# Density of states near the Fermi level, maximum shift of a host atom and defect formation energy of carbon vacancies in crystals that contain carbon

The table lists density of states near the Fermi level, maximum shift of a host atom and defect formation energy for 14 carbon vacancies in crystals that contain carbon. All values were calculated with r2SCAN in VASP.

| crystal | crystal structure | defect | DOS within 0.4 eV of the Fermi level (states/eV per atom) | max. shift of a host atom (Å) | defect formation energy (eV) |
|---|---|---|---|---|---|
| Si3C | P3m1 | C vacancy (site 1 of 2), cell of 31 atoms | 0.14 | 0.709 | 3.42 |
| Ge3C | P-6m2 | C vacancy, cell of 31 atoms | 0.16 | 0.318 | 2.40 |
| YB2C2 | P4/mbm | C vacancy, cell of 39 atoms | 0.17 | 0.531 | 3.58 |
| Sc2CO | R-3m | C vacancy, cell of 27 atoms | 0.18 | 0.097 | 1.57 |
| MoSi2C3 | P3m1 | C vacancy (site 5 of 6), cell of 47 atoms | 0.25 | 0.281 | 0.41 |
| Zr2HfCN2 | P3m1 | C vacancy, cell of 23 atoms | 0.28 | 0.063 | 2.23 |
| ZrTa2C3 | P-3m1 | C vacancy (site 3 of 4), cell of 35 atoms | 0.29 | 0.085 | 1.34 |
| Ge7C | P-43m | C vacancy, cell of 31 atoms | 0.30 | 0.121 | 0.15 |
| Hf2InC | P6_3/mmc | C vacancy, cell of 31 atoms | 0.32 | 0.073 | 3.86 |
| NbSiC2 | P6_3mc | C vacancy (4-fold site), cell of 31 atoms | 0.32 | 0.472 | 0.47 |
| ZrNb3C2N2 | P3m1 | C vacancy (next to 3 Nb and 3 Zr), cell of 31 atoms | 0.38 | 0.059 | 1.74 |
| Zr2AlC | P6_3/mmc | C vacancy, cell of 31 atoms | 0.43 | 0.070 | 3.22 |
| NbMoC2 | Pmm2 | C vacancy (next to 4 Mo and 2 Nb), cell of 31 atoms | 0.51 | 0.053 | 1.10 |
| Zr2RuC | P6_3/mmc | C vacancy, cell of 31 atoms | 0.65 | 0.072 | 2.10 |

A tendency is seen: as the maximum shift of a host atom rises, the density of states near the Fermi level mostly falls. Against this trend, the density of states near the Fermi level of the C vacancy in NbSiC2 (0.32 states/eV per atom) is higher than that of the C vacancy in Sc2CO (0.18 states/eV per atom), even though the maximum shift of a host atom of the C vacancy in NbSiC2 (0.472 Å) is larger than that of the C vacancy in Sc2CO (0.097 Å). Of all entries, the C vacancy in Si3C has the largest maximum shift of a host atom (0.709 Å) and the C vacancy in NbMoC2 the smallest (0.053 Å). The mean maximum shift of a host atom is 0.487 Å for the 3 crystals that contain silicon and 0.140 Å for all others. The defects carry no charge. Atoms are exchanged with the pure elements in the energies given.